# Crystals that contain iron compared by maximum atomic spin moment, Fermi velocity and degree of spin polarisation near the Fermi level

All values in the table are calculated. They cover the maximum atomic spin moment, Fermi velocity and degree of spin polarisation near the Fermi level of 11 crystals that contain iron and come from LDA (VWN) runs in FLEUR. Relaxation of the structures had been done with PBEsol ahead of these runs.

| crystal | max. spin moment of an atom (μB) | mean Fermi velocity (×10⁵ m/s) | degree of spin polarisation (%) |
|---|---|---|---|
| MnFe3 (P2/m) | 2.06 | 2.58 | 36.83 |
| Fe3Ge (Cu3Au type) | 2.08 | 2.16 | 62.39 |
| MnFe3 (P4/mmm) | 2.25 | 2.38 | 40.80 |
| GaFe3 (Cu3Au type) | 2.29 | 2.58 | 5.96 |
| FeCo3 (Cu3Au type) | 2.42 | 2.64 | 38.85 |
| FeCo2Pd (Pmm2) | 2.61 | 2.55 | 66.32 |
| FeNi (CsCl type) | 2.62 | 2.30 | 83.35 |
| FePt (CsCl type) | 2.96 | 2.97 | 82.27 |
| FeRu2Sn (Heusler) | 3.00 | 3.10 | 44.57 |
| FePt3 (Cmmm) | 3.07 | 3.72 | 33.86 |
| FePd3 (Cu3Au type) | 3.22 | 2.79 | 48.21 |

On the whole, the Fermi velocity is higher where the maximum atomic spin moment is larger. Not every pair fits. FeNi has a maximum atomic spin moment of 2.62 μB and MnFe3 (P2/m) one of 2.06 μB, yet the Fermi velocity of FeNi (2.30 ×10⁵ m/s) is lower than that of MnFe3 (P2/m) (2.58 ×10⁵ m/s).